### Table of minimum direct gaps for crystals that contain cadmium

In this exercise we look at 9 crystals that contain cadmium. Their minimum direct gaps were calculated with PBE, using VASP, and are listed in the table. Unlike the other columns, the mean atomic mass is not calculated but taken from the formula.

| crystal | minimum direct gap (eV) | mean atomic mass (u) |
|---|---|---|
| MgZn5Cd2Te8 (P3m1) | 0.836 | 99.80 |
| Mg2Cd3Te4Se (Cm) | 1.094 | 97.52 |
| CdS (NiAs type) | 0.529 | 72.23 |
| Zn2CdSe2S (Cm) | 0.966 | 72.20 |
| ZnCd2S3 (Imm2) | 1.230 | 64.40 |
| Zn2CdSeS2 (P3m1) | 0.541 | 64.38 |
| Zn2Cd3S5 (Cm) | 1.292 | 62.83 |
| MgCdO2 (P4/mmm) | 1.834 | 42.18 |
| Ca8ZnCdO10 (R-3m) | 2.569 | 32.92 |

At the top of the range of minimum direct gap is Ca8ZnCdO10 with 2.569 eV. At the bottom is CdS with 0.529 eV. On the whole, the minimum direct gap is smaller where the mean atomic mass is higher.

The tendency does not hold for Mg2Cd3Te4Se and Zn2CdSeS2: Mg2Cd3Te4Se has the higher mean atomic mass, 97.52 u against 64.38 u, but a larger minimum direct gap, 1.094 eV against 0.541 eV. Averaged over the 5 crystals that contain sulfur, the minimum direct gap is 0.912 eV, compared with 1.583 eV for the rest. Not all of these crystals are necessarily possible to make, and some exist only on paper. Calculations like these cannot settle that question.